**Density of states near the Fermi level and distance to the site's neighbours in point defects in crystals that contain zirconium**

The values in the following table are the density of states near the Fermi level and distance to the site's neighbours of 19 point defects in crystals that contain zirconium. I obtained them from PBEsol calculations carried out in VASP.

```
crystal      crystal structure                      defect  DOS within 0.4 eV of the Fermi level (states/eV per atom)  mean distance to neighbours (Å)
Zr4Ti4N5                 P-4m2                       20% C                                                      0.567                             2.20
Zr2TiN3                  P-3m1                    12.5% Hf                                                      0.343                             2.22
Zr3HfN4                  P-3m1                    5.56% Ti                                                      0.270                             2.22
ZrMoN2                   P-6m2  Ti-doped, cell of 36 atoms                                                      0.523                             2.23
Zr2HfNbN4                P-6m2   B-doped, cell of 32 atoms                                                      0.298                             2.27
Zr2HfN3                  P-3m1                     16.7% C                                                      0.289                             2.28
ZrHfCN                     R3m  Sn-doped, cell of 28 atoms                                                      0.249                             2.32
Zr2InC                P6_3/mmc   B-doped, cell of 32 atoms                                                      0.380                             2.33
Zr2CN                     R-3m   O-doped, cell of 28 atoms                                                      0.253                             2.36
Zr8N5                    P-4m2                    12.5% Sn                                                      0.480                             2.41
Zr5HfN6                   Pmmm   P-doped, cell of 24 atoms                                                      0.325                             2.45
Zr3CN                      R3c                     12.5% S                                                      0.574                             2.45
ZrPt2Te3Se3                  –             11.1% Sb, sheet                                                      0.226                             2.77
ZrTiTe4                      –               25% Nb, sheet                                                      0.502                             2.79
ZrCuSi2                 P4/nmm                    12.5% Ta                                                      0.307                             2.80
Ba2ZrTaO6               P4/mmm  Sr-doped, cell of 30 atoms                                                      0.188                             2.89
ZrCo2Si2                I4/mmm  Hf-doped, cell of 25 atoms                                                      0.564                             2.94
ZrHf                   WC type  Ta-doped, cell of 36 atoms                                                      1.014                             3.11
LiYZrHf                   P3m1                      25% Ta                                                      1.055                             3.12
```

Sorting the crystals by distance to the site's neighbours brings no clear order into their density of states near the Fermi level. No crystal here exceeds the density of states near the Fermi level of LiYZrHf with 25% Ta, which is 1.055 states/eV per atom, and none falls below that of Sr-doped Ba2ZrTaO6, which is 0.188 states/eV per atom.